For 9 crystals of space group Amm2 I calculated the density of states near the Fermi level and volume per atom with PBEsol in GPAW 26.7.0. The results are in the table that follows.

\begin{tabular}{lrr}
\hline
crystal & DOS within 0.2 eV of the Fermi level (states/eV per atom) & volume per atom (Å³) \\
\hline
CdPbTeSe & 0.123 & 28.45 \\
Si2Ge3Pb2C & 0.312 & 22.71 \\
Al3Cd5 & 0.366 & 19.96 \\
In2Cu3Bi & 0.338 & 18.97 \\
ZrSi3Ge2C2 & 0.240 & 16.36 \\
Ti3Al4Mo3 & 0.434 & 15.53 \\
Al5Ru & 0.377 & 15.00 \\
VWSi2Ge2 & 0.352 & 13.86 \\
NbAl2CoNi2 & 0.571 & 12.54 \\
\hline
\end{tabular}

CdPbTeSe has the largest volume per atom in the table, at 28.45 Å³, and NbAl2CoNi2 the smallest volume per atom, at 12.54 Å³. Crystals with a higher density of states near the Fermi level tend to have a smaller volume per atom, though not in every case. Not every crystal fits. Compared with ZrSi3Ge2C2, Al3Cd5 has a higher density of states near the Fermi level (0.366 states/eV per atom versus 0.240 states/eV per atom) but a larger volume per atom (19.96 Å³ versus 16.36 Å³). A further counterexample is Ti3Al4Mo3 compared with VWSi2Ge2. The density of states near the Fermi level of Ti3Al4Mo3 is higher (0.434 states/eV per atom vs. 0.352 states/eV per atom), while its volume per atom of 15.53 Å³ is larger than the 13.86 Å³ I computed for VWSi2Ge2. Crystals that contain aluminium (4 of them) average 15.76 Å³ in volume per atom, while the remaining ones average 20.07 Å³.